For 9 films that contain germanium, the table gives work function and maximum atomic spin moment as calculated with LDA in CP2K. All structures come from an earlier relaxation with PBEsol, a different method.

```
crystal           crystal structure                    film  work function (eV)  max. spin moment of an atom (μB)
CaMn2Ge2(100)                I4/mmm                   5.9 Å                 3.7                              3.34
Fe5Ge3Sn2(10-10)                  –  7 Å, Sn at the surface                 4.5                              2.32
Fe5Si2Ge3(10-10)                  –  7 Å, Si at the surface                 4.8                              2.42
MnCoGe(11-20)              P6_3/mmc                   4.0 Å                 4.5                              3.20
MnGe(001)                     P2_13                   9.4 Å                 4.2                              3.28
Fe3Ge(111)               Cu3Au type                   8.3 Å                 4.6                              2.43
Fe3Ge2(11-20)                 P-6m2                   3.9 Å                 4.6                              2.36
MnAlGe(100)                  P4/nmm                   3.9 Å                 4.4                              3.40
MgMnGe(100)                  P4/nmm                   7.7 Å                 4.2                              3.27
```

A tendency is clear: where the maximum atomic spin moment is larger, the work function is mostly smaller. Fe5Si2Ge3(10-10) runs against this: its maximum atomic spin moment is larger than that of Fe5Ge3Sn2(10-10) (2.42 μB against 2.32 μB), yet its work function, 4.8 eV, is larger than the 4.5 eV of Fe5Ge3Sn2(10-10). With 3.40 μB, MnAlGe(100) has the largest maximum atomic spin moment in the table, while Fe5Ge3Sn2(10-10) has the smallest, 2.32 μB. Taking the 5 crystals that contain manganese as one group, their mean maximum atomic spin moment is 3.30 μB, against 2.38 μB for the rest.